# Computed outward shift of the neighbours, maximum atomic spin moment, maximum gap near the Fermi level and maximum shift of a host atom for a set of yttrium vacancies

The table below lists the outward shift of the neighbours, maximum atomic spin moment, maximum gap near the Fermi level and maximum shift of a host atom of 15 yttrium vacancies, all calculated with r2SCAN in VASP.

```
crystal    crystal structure                                     defect  mean outward shift of neighbours (Å)  max. spin moment of an atom (μB)  max. gap near the Fermi level (eV)  max. shift of a host atom (Å)
La2LuY3O9               P3m1  Y vacancy (site 3 of 3), cell of 44 atoms                                  0.26                             0.259                                 4.4                           0.80
Na3CaYSe4              P-43m                Y vacancy, cell of 35 atoms                                  0.58                             0.308                                 3.1                           0.58
LaYO3                   P3m1                Y vacancy, cell of 29 atoms                                  0.14                             0.586                                 3.9                           0.47
Y2ScAlO6                 R-3                Y vacancy, cell of 39 atoms                                  0.18                             0.554                                 4.5                           0.32
YTaO4                   P2/c                Y vacancy, cell of 23 atoms                                  0.15                             0.515                                 3.0                           0.29
YAuO2               P6_3/mmc                Y vacancy, cell of 31 atoms                                  0.26                             0.261                                 2.9                           0.26
LaYAl2O6                Imm2                Y vacancy, cell of 39 atoms                                  0.20                             0.410                                 4.6                           0.25
YAlO3                   Imma                Y vacancy, cell of 39 atoms                                  0.13                             0.608                                 4.6                           0.16
YScInN3                 P3m1                Y vacancy, cell of 23 atoms                                  0.13                             0.342                                 1.4                           0.15
YClO                  P4/nmm                Y vacancy, cell of 23 atoms                                  0.14                             0.536                                 4.2                           0.15
YVO4                I4_1/amd                Y vacancy, cell of 35 atoms                                  0.08                             0.406                                 2.9                           0.13
Y3C2I                  P-3m1  Y vacancy (6-fold site), cell of 23 atoms                                  0.13                             0.344                                 0.4                           0.13
YPO4                I4_1/amd                Y vacancy, cell of 35 atoms                                  0.08                             0.414                                 5.8                           0.11
NaYS2                   R-3m                Y vacancy, cell of 27 atoms                                  0.06                             0.268                                 2.6                           0.10
YSc2InN4              I4/mmm                Y vacancy, cell of 31 atoms                                  0.07                             0.329                                 0.7                           0.09
```

The Y vacancy in YSc2InN4 has the smallest maximum shift of a host atom in the set, 0.09 Å, while that of the Y vacancy in La2LuY3O9 is the largest, at 0.80 Å. Sorting the table by outward shift of the neighbours reveals a broad trend: crystals with a larger outward shift of the neighbours mostly have a larger maximum shift of a host atom too. One pair that goes against it is the Y vacancy in LaYAl2O6 and the Y vacancy in LaYO3. Although the Y vacancy in LaYAl2O6 has the larger outward shift of the neighbours, 0.20 Å compared with 0.14 Å, its maximum shift of a host atom of 0.25 Å is smaller than the 0.47 Å of the Y vacancy in LaYO3. The Y vacancy in YAuO2 and the Y vacancy in Y2ScAlO6 also go against the trend: the Y vacancy in YAuO2 has the larger outward shift of the neighbours, 0.26 Å against 0.18 Å, yet its maximum shift of a host atom is smaller than that of the Y vacancy in Y2ScAlO6, 0.26 Å against 0.32 Å. Among the 3 crystals that contain lanthanum, the mean maximum shift of a host atom is 0.51 Å, compared with 0.21 Å among the others.